**Band gap, mean nearest-neighbour distance, electron affinity and surface energy of films with (100) faces that contain sulfur**

Using Quantum ESPRESSO with PBEsol, the band gap, mean nearest-neighbour distance, electron affinity and surface energy were calculated for 6 films with (100) faces that contain sulfur. The table below shows what came out.

<table>
<tr><th>crystal</th><th>crystal structure</th><th>film</th><th>band gap (eV)</th><th>mean nearest-neighbour distance (Å)</th><th>electron affinity (eV)</th><th>surface energy (J/m²)</th></tr>
<tr><td>AlPS4(100)</td><td>I-4</td><td>11.1 Å</td><td>1.88</td><td>2.0819</td><td>4.6</td><td>0.371</td></tr>
<tr><td>ZnCd4Se2S3(100)</td><td>Imm2</td><td>8.2 Å</td><td>1.63</td><td>2.4302</td><td>4.3</td><td>0.363</td></tr>
<tr><td>Cd5TeSe2S2(100)</td><td>I-4m2</td><td>4.3 Å</td><td>1.58</td><td>2.5190</td><td>3.8</td><td>0.290</td></tr>
<tr><td>MgHg2Te2S(100)</td><td>Imm2</td><td>4.5 Å</td><td>1.02</td><td>2.5856</td><td>4.2</td><td>0.248</td></tr>
<tr><td>BaZrS3(100)</td><td>Pnma</td><td>10.6 Å</td><td>0.94</td><td>2.5860</td><td>4.9</td><td>0.612</td></tr>
<tr><td>Be2Cd3TeS4(100)</td><td>I-4m2</td><td>7.7 Å</td><td>0.65</td><td>2.2737</td><td>3.8</td><td>0.321</td></tr>
</table>

- As a rule, crystals with a larger electron affinity also have a higher surface energy, though the rule does not hold in every case.
- We can see an exception when we compare MgHg2Te2S(100) with Be2Cd3TeS4(100). MgHg2Te2S(100) has the larger electron affinity (4.2 eV against 3.8 eV), and yet its surface energy of 0.248 J/m² is lower than the 0.321 J/m² of Be2Cd3TeS4(100).
- It helps to compare groups. Among the 3 crystals that contain tellurium, the electron affinity averages 3.9 eV, whereas the remaining crystals average 4.6 eV.